**Crystals of space group R3m: densities**

I calculated the densities of 11 crystals of space group R3m with PBE, using the unnamed plane-wave code, and put the results in the table below. The mean atomic mass isn't a calculated result. It follows directly from the formula.

```
crystal   mean atomic mass (u)  density (g/cm³)
Rb2Ge                     81.2            1.902
Al5N                      24.8            2.261
Li3GeN                    21.5            2.812
Be3Te4                    76.8            3.659
Ca3ZrN3                   36.2            3.662
ZnS                       48.7            4.010
Na3TlTe2                  88.1            4.188
Ga4BAs3                   64.3            5.092
In2S                      87.2            5.108
ZrC                       51.6            5.201
TaH5                      31.0            6.859
```

I can't see any clear relation between the mean atomic mass and the density in this table. I get a mean density of 2.912 g/cm³ for the 3 crystals that contain nitrogen and 4.502 g/cm³ for all others. The density ranges from 1.902 g/cm³ for Rb2Ge up to 6.859 g/cm³ for TaH5.